Below are the Debye temperature, volume per atom, density and band gap of 8 crystals that contain chlorine, obtained from r2SCAN+D3(BJ) calculations in GPAW.

| crystal | structure | elastic Debye temperature (K) | volume per atom (Å³) | density (g/cm³) | band gap (eV) |
|---|---|---|---|---|---|
| Li3BrCl2 | I4/mmm | 380.50 | 17.619 | 2.70 | 6.7 |
| Li6IBrCl4 | Cmmm | 338.57 | 18.912 | 2.86 | 6.0 |
| KCl | rock salt | 247.96 | 29.907 | 2.07 | 6.0 |
| CsCl | CsCl type | 178.31 | 34.442 | 4.06 | 5.9 |
| RbCl | rock salt | 177.60 | 35.118 | 2.86 | 5.6 |
| CsCl | rock salt | 131.88 | 41.794 | 3.34 | 5.6 |
| CsPbCl3 | cubic perovskite | 164.37 | 35.695 | 4.15 | 2.3 |
| AgCl | rock salt | 148.96 | 20.830 | 5.71 | 1.4 |

The Debye temperature ranges from 131.88 K for CsCl (rock salt) to 380.50 K for Li3BrCl2. Ordered by band gap, the crystals fall roughly into the same order of Debye temperature. Compared with CsPbCl3, CsCl (rock salt) has a larger band gap (5.6 eV against 2.3 eV) but a lower Debye temperature (131.88 K against 164.37 K), contrary to the trend. Although the band gap is almost equal for the two crystals (6.0 eV for Li6IBrCl4, 5.9 eV for CsCl (CsCl type)), they differ clearly in Debye temperature (338.57 K against 178.31 K). Of the crystals listed, 3 contain caesium. Their Debye temperature averages 158.19 K, that of the others 258.72 K. The Debye temperature decreases steadily down the group in KCl 247.96 K, RbCl 177.60 K, CsCl (rock salt) 131.88 K.